We have now completed r2SCAN+rVV10 calculations in the unnamed plane-wave code for 7 films that contain tantalum, and the table below gives the resulting ionisation energy and surface energy for each of them.

```
crystal         crystal structure    film  ionisation energy (eV)  surface energy (J/m²)
LaTaO4(010)                  P2/c  17.0 Å                    7.05                   0.90
TaVO5(010)                 P2_1/m   9.3 Å                    6.65                   0.94
SrTa2O6(11-20)              P-31m  10.6 Å                    8.02                   1.19
YTaO4(110)                   C2/c   4.7 Å                    6.50                   1.40
LiTaO3(11-20)                 R3c  10.4 Å                    7.25                   1.62
TaGaO4(010)                  P2/c  16.7 Å                    7.94                   1.72
TaInO4(001)                  P2/c  10.3 Å                    7.05                   1.75
```

Within this set, the ionisation energy does not follow the surface energy in any recognisable way. The highest surface energy in the table belongs to TaInO4(001) (1.75 J/m²), and the lowest to LaTaO4(010) (0.90 J/m²).